The table below gives the maximum shift of a host atom and outward shift of the neighbours of 17 gallium vacancies, which I calculated with PET-OMat-S in UPET 0.3.1.

```
crystal     crystal structure                                                                                defect  max. shift of a host atom (Å)  mean outward shift of neighbours (Å)
GaIn3AsN3                P3m1                                                          Ga vacancy, cell of 31 atoms                          0.689                                   0.3
GaSb                 wurtzite                                                          Ga vacancy, cell of 35 atoms                          0.311                                  −0.3
Al3GaAs2P2                 Pm                                                          Ga vacancy, cell of 31 atoms                          0.069                                  −0.1
Al2Ga4SbP5                 Cm                                            Ga vacancy (site 2 of 4), cell of 23 atoms                          0.176                                  −0.1
ScAlGa2N4                 R3m  Ga vacancy (site 2 of 2), +0.8% biaxial strain in the (0001) plane, cell of 31 atoms                          0.120                                   0.1
ScGaCu2O4               P-3m1                                                          Ga vacancy, cell of 31 atoms                          0.189                                   0.2
AlGa3In2N6                 Cm                                            Ga vacancy (site 3 of 3), cell of 23 atoms                          0.260                                   0.2
Ga3Pt2                  P-3m1                                            Ga vacancy (6-fold site), cell of 29 atoms                          0.119                                   0.0
Al3Ga5N8                 P3m1                                            Ga vacancy (site 5 of 5), cell of 47 atoms                          0.206                                   0.2
GaInN2                   P3m1  Ga vacancy (site 1 of 2), +1.5% biaxial strain in the (0001) plane, cell of 31 atoms                          0.292                                   0.3
Ga5InAs4P2               P3m1                                            Ga vacancy (site 2 of 5), cell of 35 atoms                          0.173                                  −0.2
Ti2AlGa                  Cmmm                Ga vacancy, +0.75% biaxial strain in the (100) plane, cell of 31 atoms                          0.036                                   0.0
Ga3NO3                   R-3m                                            Ga vacancy (next to 6 O), cell of 27 atoms                          0.216                                   0.2
Ga3AlN4                  P3m1                                            Ga vacancy (site 2 of 3), cell of 31 atoms                          0.190                                   0.2
Ga4InSb5                  R3m                                            Ga vacancy (site 1 of 4), cell of 29 atoms                          0.371                                  −0.2
GaInSb2                 P-4m2                                                          Ga vacancy, cell of 31 atoms                          0.330                                  −0.3
Ca2GaSn                  Amm2                                                          Ga vacancy, cell of 27 atoms                          0.127                                  −0.1
```

I see no clear relation between outward shift of the neighbours and maximum shift of a host atom in this table. I find a mean maximum shift of a host atom of 0.352 Å for the 6 crystals that contain indium and of 0.160 Å for the remainder.